### Computed density of states near the Fermi level and mean nearest-neighbour distance, crystals with the Heusler structure

For 15 crystals with the Heusler structure, the table gives the density of states near the Fermi level and mean nearest-neighbour distance as calculated with SCAN in VASP 6.6.1. The column for mean atomic mass comes from the formula alone.

```
crystal  mean atomic mass (u)  DOS within 0.2 eV of the Fermi level (states/eV per atom)  mean nearest-neighbour distance (Å)
AlFe2Si                  41.7                                                      0.659                                2.397
Al2NiRh                  53.9                                                      0.576                                2.524
V2RuMo                   74.7                                                      0.394                                2.610
CdCo2Ge                  75.7                                                      0.646                                2.585
InNi2Sb                  88.5                                                      0.475                                2.730
Li2CuSb                  49.8                                                      0.314                                2.712
ZrGaNi2                  69.6                                                      0.745                                2.614
LiAl2Ni                  29.9                                                      0.236                                2.521
Ni2AgSn                  86.0                                                      0.528                                2.638
Al2CoNi                  42.9                                                      0.216                                2.468
La2MgTl                 126.6                                                      0.904                                3.422
Li2LaIn                  66.9                                                      0.248                                3.070
LiCd2Pt                 106.7                                                      0.303                                2.792
LiNi2Sn                  60.8                                                      0.607                                2.560
LaInAg2                 117.4                                                      0.352                                3.106
```

As a rule, where the mean nearest-neighbour distance is larger, the mean atomic mass is higher too. Compare Li2CuSb with CdCo2Ge: Li2CuSb has the larger mean nearest-neighbour distance, 2.712 Å against 2.585 Å, while its mean atomic mass of 49.8 u is lower than the 75.7 u of CdCo2Ge. At the top of the range for mean nearest-neighbour distance stands La2MgTl with 3.422 Å. At the bottom stands AlFe2Si with 2.397 Å. With 3.070 Å and 3.106 Å, Li2LaIn and LaInAg2 hardly differ in mean nearest-neighbour distance. Their mean atomic masses, 66.9 u and 117.4 u, differ clearly.